**Survey of mean nearest-neighbour distance and work function in films with (010) faces that contain nitrogen**

Listed below are 7 films with (010) faces that contain nitrogen with their mean nearest-neighbour distance and work function. All values were computed with PBEsol using VASP.

```
crystal         crystal structure                    film  mean nearest-neighbour distance (Å)  work function (eV)
Zr2Hf3N5(010)                Immm                   9.0 Å                                 2.18                 2.2
AlBAsN(010)                    Cm                   3.9 Å                                 1.67                 4.3
ZrHfN2(010)                  C2/m                   6.3 Å                                 2.13                 3.9
Na3N2O4(010)                    –   8 Å, N at the surface                                 1.61                 4.2
CN(010)                         –  11 Å, C at the surface                                 1.41                 4.2
Ti2Mo2CN(010)                Imm2                   6.3 Å                                 2.01                 4.0
ZrHf2TiN4(010)               C2/m                   6.3 Å                                 2.08                 3.3
```

The work function ranges from 2.2 eV for Zr2Hf3N5(010) to 4.3 eV for AlBAsN(010). A larger mean nearest-neighbour distance generally goes with a smaller work function.

The trend does not hold for AlBAsN(010) against CN(010). Although AlBAsN(010) has a larger mean nearest-neighbour distance, 1.67 Å compared with 1.41 Å, its work function of 4.3 eV is larger than the 4.2 eV of CN(010). Crystals that contain zirconium, 3 in number, show a mean work function of 3.1 eV, while the others show 4.2 eV.